Net spin moment per atom, degree of spin polarisation near the Fermi level and density of states near the Fermi level of selected crystals of space group Pm

The table lists the net spin moment per atom, degree of spin polarisation near the Fermi level and density of states near the Fermi level of 11 crystals of space group Pm, calculated with PBEsol in SIESTA 5.4.2.

| crystal | net moment per atom (μB) | degree of spin polarisation (%) | DOS within 0.2 eV of the Fermi level (states/eV per atom) |
|---|---|---|---|
| VNi2PtSi4 | 0.10 | 0 | 0.5 |
| MnFe4Co3 | 2.20 | 2 | 0.8 |
| V2NiPt3Si2 | 0.07 | 7 | 0.7 |
| MnNiB2P2 | 0.32 | 7 | 0.4 |
| HfTiCr2N2 | 0.18 | 10 | 0.7 |
| MnCdSb2S2 | 0.45 | 24 | 0.5 |
| Co6NiRu | 1.27 | 37 | 1.3 |
| Co2Pd5Pt | 0.73 | 57 | 1.1 |
| MnCo2Pd5 | 1.13 | 60 | 1.0 |
| FeCo2Pd5 | 1.03 | 67 | 0.9 |
| Co6NiPd | 1.37 | 74 | 1.1 |

Where the density of states near the Fermi level is higher, the degree of spin polarisation near the Fermi level is mostly higher too. MnFe4Co3 and MnCdSb2S2 go against this: MnFe4Co3 has the higher density of states near the Fermi level (0.8 states/eV per atom against 0.5 states/eV per atom), yet its degree of spin polarisation near the Fermi level is lower (2 % against 24 %). For the 6 crystals that contain cobalt, the mean density of states near the Fermi level is 1.0 states/eV per atom. The remaining crystals give 0.6 states/eV per atom.